**Elastic constant C33, elastic constant C44, band gap and Poisson's ratio in a set of crystals of 5 elements**

Calculations with PBEsol, performed in the unnamed plane-wave code, provide the elastic constant C33, elastic constant C44, band gap and Poisson's ratio of the 6 crystals of 5 elements tabulated below.

| crystal | structure | C33 (GPa) | C44 (GPa) | band gap (eV) | Poisson's ratio |
|---|---|---|---|---|---|
| Y3ScIn4B4N12 | P3m1 | 91.58 | 45 | 0.3 | 0.2632 |
| Zn2Hg2TeSe2S | P3m1 | 102.24 | 16 | 0.0 | 0.3496 |
| TiZnCuAgS4 | I-4 | 91.26 | 19 | 0.6 | 0.4054 |
| Sr3TaAl3Si2O14 | P321 | 204.92 | 60 | 4.7 | 0.2839 |
| Ba2Fe2Se2Cl2O | I4/mmm | 81.10 | 30 | 0.0 | 0.3687 |
| YSc3Al4In4N12 | P3m1 | 419.84 | 106 | 1.6 | 0.2616 |

Crystals with a higher elastic constant C44 tend to have a larger band gap as well, although the relation is not strict. The trend does not hold for all pairs. The elastic constant C44 of Y3ScIn4B4N12 is higher than that of TiZnCuAgS4 (45 GPa against 19 GPa), but its band gap is smaller (0.3 eV against 0.6 eV).